Calculated electron affinity, ionisation energy and band gap of films with (10-10) faces

The table below listed the electron affinity, ionisation energy and band gap of 15 films with (10-10) faces, all calculated with PBE0@PBE in GPAW. All crystal structures had been relaxed beforehand with PBEsol.

| crystal | crystal structure | film | electron affinity (eV) | ionisation energy (eV) | band gap (eV) |
|---|---|---|---|---|---|
| BeO(10-10) | wurtzite | 4.7 Å | 0.8 | 8.606 | 7.8 |
| YF3(10-10) | P-3m1 | 17.0 Å | 1.0 | 11.174 | 10.2 |
| Ca2PbF6(10-10) | P-3m1 | 13.7 Å | 1.2 | 7.984 | 6.8 |
| BaCl2(10-10) | P-62m | 20.7 Å | 1.5 | 8.218 | 6.7 |
| SiC(10-10) | P6_3mc | 8.0 Å, H-capped | 1.6 | 6.013 | 4.4 |
| NaSrAs(10-10) | P-62m | 20.2 Å | 1.8 | 3.579 | 1.7 |
| AlN(10-10) | wurtzite | 8.1 Å | 2.4 | 6.956 | 4.5 |
| MgZnO2(10-10) | R-3m | 4.3 Å | 2.6 | 5.918 | 3.3 |
| ZnS(10-10) | wurtzite | 6.6 Å | 2.8 | 7.177 | 4.3 |
| Ga3AsP2(10-10) | – | 10 Å, As at the surface | 3.2 | 5.477 | 2.3 |
| GaP(10-10) | wurtzite | 6.6 Å | 3.2 | 6.080 | 2.9 |
| GaSb(10-10) | – | 8 Å, Sb at the surface | 3.4 | 5.161 | 1.7 |
| Pb3Te2Se(10-10) | P-3m1 | 15.5 Å | 3.6 | 5.144 | 1.5 |
| AlInO3(10-10) | P6_3/mmc | 8.5 Å | 3.6 | 7.366 | 3.8 |
| CdSe(10-10) | – | 15 Å, Se at the surface | 4.1 | 6.600 | 2.5 |

In this set, the electron affinity ranged from 0.8 eV for BeO(10-10) to 4.1 eV for CdSe(10-10). The table showed a tendency for the band gap to be smaller in crystals whose electron affinity was larger.

Comparing AlInO3(10-10) with NaSrAs(10-10) gave a counterexample. The electron affinity of AlInO3(10-10), 3.6 eV, was larger than that of NaSrAs(10-10), 1.8 eV, whereas its band gap, 3.8 eV, was larger than the 1.7 eV found for NaSrAs(10-10). Taking only the 3 crystals that contain gallium, we obtained a mean electron affinity of 3.3 eV, compared with 2.2 eV for all others.